This table lists the maximum zone-centre phonon frequency without LO shift, minimum optical phonon frequency and volume per atom of 14 crystals that contain niobium, calculated with MACE-MPA-0 in MACE 0.3.16.

```
crystal        structure  max. phonon at Γ, no LO shift (cm⁻¹)  min. optical phonon at Γ (cm⁻¹)  volume per atom (Å³)
NbFeSb      half-Heusler                                   215                              181                  17.1
Hf3NbC4            Pm-3m                                   591                              146                  12.3
ZrNb2Re             P2/m                                   217                              132                  18.1
NbMnSi2             P2_1                                   400                              129                  14.4
Nb3CoAgMo3            R3                                   209                               98                  16.1
HfNb3O8             Cmmm                                   573                               75                  12.4
TiTaNbRu3           P4mm                                   267                               62                  15.6
NbPbAsO6            P312                                   690                               58                  14.3
Na2NbAgO4          P-6m2                                   762                              -94                  14.5
ScNbO4             P-4m2                                   613                             -130                  10.9
HfNbO4            P4/mmm                                   625                             -167                  10.8
YNbO4               Cmmm                                   742                             -211                  13.8
Li2NbSbO6         P4/mmm                                   809                             -221                  12.5
LiScNb2O6         P4/mmm                                   711                             -290                  12.7
```

A higher minimum optical phonon frequency goes, for most of the crystals, with a lower maximum zone-centre phonon frequency without LO shift. One case that departs from this is Hf3NbC4, whose minimum optical phonon frequency of 146 cm⁻¹ exceeds the 98 cm⁻¹ of Nb3CoAgMo3, while its maximum zone-centre phonon frequency without LO shift of 591 cm⁻¹ is higher than the 209 cm⁻¹ of Nb3CoAgMo3. The maximum zone-centre phonon frequency without LO shift ranges from 209 cm⁻¹ for Nb3CoAgMo3 to 809 cm⁻¹ for Li2NbSbO6. For the 8 crystals that contain oxygen, the maximum zone-centre phonon frequency without LO shift averages 691 cm⁻¹. The other crystals average 316 cm⁻¹. Phonon frequencies are listed with imaginary values shown as negative numbers. Any such value means that the structure, as given, is not stable.